## Crystals of space group Pm-3m: density of states near the Fermi level and mean nearest-neighbour distance

Using VASP at the SCAN level, we obtained the density of states near the Fermi level and mean nearest-neighbour distance of 10 crystals of space group Pm-3m, as listed below. Mean atomic masses were taken from the formulas and are not results of the calculations.

```
crystal,mean atomic mass (u),DOS within 0.2 eV of the Fermi level (states/eV per atom),mean nearest-neighbour distance (Å)
Bi,209,0.525,3.2327
ScHg3C,132,0.483,2.5171
Sn,119,0.538,3.0510
Ba3ZnO,99,0.932,2.9483
TaO,98,0.261,2.0976
Y3PbC,97,0.449,2.6530
Sr3ZnO,69,0.911,2.7865
NbO,54,0.335,2.1209
Ca3ZnO,40,0.582,2.5999
S,32,0.442,2.5708
```

- Crystals with a larger mean nearest-neighbour distance tend to have a higher density of states near the Fermi level as well.
- One departure from this trend involves Bi and Sr3ZnO: although the mean nearest-neighbour distance of Bi is larger (3.2327 Å versus 2.7865 Å), its density of states near the Fermi level, 0.525 states/eV per atom, is lower than that of Sr3ZnO, 0.911 states/eV per atom.
- The 3 crystals that contain zinc have a mean density of states near the Fermi level of 0.808 states/eV per atom, compared with 0.433 states/eV per atom for the rest.